**Density, formation energy and volume per atom of crystals that contain palladium**

The density, formation energy and volume per atom given here for 9 crystals that contain palladium are results of PBEsol calculations carried out with Quantum ESPRESSO.

| crystal | density (g/cm³) | formation energy (eV/atom) | volume per atom (Å³) |
|---|---|---|---|
| PdSb2 (Pa-3) | 8.6 | −0.363 | 22.565 |
| PdRuSi2 (P2_1) | 8.3 | −0.650 | 13.114 |
| NiPdSi (half-Heusler) | 7.6 | −0.188 | 14.096 |
| Ni3Pd3Si2Ge (P-6) | 9.1 | −0.627 | 12.597 |
| Ba2PdO3 (Immm) | 6.9 | −2.034 | 17.204 |
| MnFe4Pd2Pt (Pmmm) | 11.1 | 0.041 | 12.788 |
| NaLiPd6 (C2/m) | 9.4 | −0.058 | 14.712 |
| Ni2PdPt (Cmmm) | 13.7 | −0.034 | 12.714 |
| Ni2PdRuGe4 (Pm) | 9.0 | −0.365 | 14.170 |

The formation energy mostly increases along with the density. An exception is Ni3Pd3Si2Ge: its density is higher than that of NiPdSi (9.1 g/cm³ against 7.6 g/cm³), yet its formation energy is lower (−0.627 eV/atom against −0.188 eV/atom). Among the crystals listed, the formation energy is highest for MnFe4Pd2Pt at 0.041 eV/atom and lowest for Ba2PdO3 at −2.034 eV/atom.